## On the density, band gap and mean nearest-neighbour distance of crystals that contain oxygen

In this table you will find 13 crystals that contain oxygen. I computed their density, band gap and mean nearest-neighbour distance with r2SCAN+D3(BJ), running the unnamed code. One column differs from the others: the mean atomic mass is given by the formula, not by the calculations.

\begin{tabular}{lrrrr}
\hline
crystal & density (g/cm³) & mean atomic mass (u) & band gap (eV) & mean nearest-neighbour distance (Å) \\
\hline
LiHO (P4/nmm) & 1.6 & 8 & 5.0 & 1.2851 \\
Mg2SiO4 (P-3m1) & 3.2 & 20 & 5.7 & 1.7625 \\
Ge2N2O (Cmc2\_1) & 4.6 & 38 & 3.5 & 1.7817 \\
MgHfSi2O7 (C2) & 4.9 & 34 & 5.5 & 1.6995 \\
Zn3CdO4 (Amm2) & 5.8 & 47 & 0.8 & 1.9737 \\
TiSn3O8 (Immm) & 6.3 & 44 & 2.5 & 1.9980 \\
GaCuO2 (P6\_3/mmc) & 6.4 & 41 & 1.4 & 1.8791 \\
Ba2TiSiO6 (Fm-3m) & 6.4 & 45 & 2.6 & 2.0482 \\
TeO3 (R-3c) & 6.4 & 44 & 2.0 & 1.9139 \\
SnO2 (P4\_2/nmc) & 7.4 & 50 & 1.8 & 2.0168 \\
TaAgO3 (Fd-3m) & 8.0 & 67 & 1.4 & 2.1016 \\
AlBiO3 (R-3c) & 8.9 & 57 & 3.0 & 1.9976 \\
InAuO2 (P4/mmm) & 9.7 & 86 & 0.0 & 2.2143 \\
\hline
\end{tabular}

At one end of the range in band gap stands Mg2SiO4 with 5.7 eV, at the other InAuO2 with 0.0 eV. As a rough rule, the higher the mean atomic mass, the smaller the band gap, with some exceptions. Compare AlBiO3 and GaCuO2. The mean atomic mass is 57 u for AlBiO3 and 41 u for GaCuO2, the band gap 3.0 eV and 1.4 eV. Here the crystal with the higher mean atomic mass has the larger band gap, contrary to the trend. If I average the band gap over the 3 crystals that contain silicon, I get 4.6 eV. For the rest the mean is 2.1 eV.